### Summary of minimum optical phonon frequency, formation energy and effective electron mass in crystals of space group R-3m that contain oxygen

This table covers 13 crystals of space group R-3m that contain oxygen. Their minimum optical phonon frequency, formation energy and effective electron mass were calculated in VASP at the PBEsol level.

```
crystal    min. optical phonon at Γ (cm⁻¹)  formation energy (eV/atom)  electron mass (mₑ)
BaCaC2O6                           -105.30                      -2.341                 0.8
Na2Li2TeO                          -262.33                      -0.906                 0.3
GaInCu2O4                            41.26                      -1.248                 0.5
ScAgO2                               96.27                      -2.348                 0.6
YCuO2                               121.33                      -2.450                 0.6
KBiO2                               -39.63                      -1.369                 0.3
AlInCu2O4                            48.58                      -1.572                 0.5
Na2Li2SeO                          -245.26                      -1.072                 0.3
Cs2ZnS2O6                            79.41                      -1.628                 0.5
SrZnO2                              117.39                      -2.048                 0.5
InOF                                111.84                      -2.005                 0.2
Ca2AuBrO2                            70.50                      -2.131                 0.5
Na2Li2SO                           -225.68                      -1.141                 0.4
```

- The highest minimum optical phonon frequency in the table belongs to YCuO2 (121.33 cm⁻¹), the lowest to Na2Li2TeO (-262.33 cm⁻¹).
- Crystals with a higher minimum optical phonon frequency tend to have a lower formation energy.
- Compare Cs2ZnS2O6 and BaCaC2O6: Cs2ZnS2O6 has the higher minimum optical phonon frequency, 79.41 cm⁻¹ against -105.30 cm⁻¹, yet its formation energy of -1.628 eV/atom is higher than the -2.341 eV/atom found for BaCaC2O6.
- Likewise, the formation energy of SrZnO2 is higher than that of ScAgO2 (-2.048 eV/atom against -2.348 eV/atom), even though SrZnO2 has the higher minimum optical phonon frequency, 117.39 cm⁻¹ compared with 96.27 cm⁻¹.
- In the series Na2Li2SO -225.68 cm⁻¹, Na2Li2SeO -245.26 cm⁻¹, Na2Li2TeO -262.33 cm⁻¹, each step down the group brings a drop in minimum optical phonon frequency.

Any negative frequency in this table is an imaginary one, and it shows that the crystal is not stable in this form. As with all such calculations, it remains open whether all of these crystals can be made. Several exist only on paper.